The following table gives calculated values of shear modulus and lattice parameter a for 12 crystals of space group Imm2 that contain selenium. All values were obtained with PET-MAD-S 1.6+D3(BJ) in UPET 0.3.1.

| crystal | shear modulus (GPa) | a (Å) |
|---|---|---|
| Mo2TeSe3 | 32.89 | 3.36 |
| Zn5TeSeS3 | 31.52 | 3.94 |
| W3MoSe2S6 | 30.60 | 3.21 |
| Be2HgTe2Se | 29.27 | 4.01 |
| MgZn4Se4S | 27.93 | 3.97 |
| W2TeSe3 | 27.91 | 3.35 |
| Zn5Hg2Te6Se | 20.58 | 4.32 |
| MgHg4Se4S | 14.22 | 4.28 |
| Mg5Hg2Te6Se | 13.57 | 4.52 |
| Mg2HgTe2Se | 12.92 | 4.48 |
| CdHg4TeSe4 | 12.56 | 4.41 |
| Cd4HgTe4Se | 11.64 | 4.56 |

The table shows a broad inverse tendency: where the shear modulus is higher, the lattice parameter a is usually smaller. Mo2TeSe3 departs from this trend. Its shear modulus is higher than that of W3MoSe2S6 (32.89 GPa against 30.60 GPa), yet its lattice parameter a is larger (3.36 Å against 3.21 Å).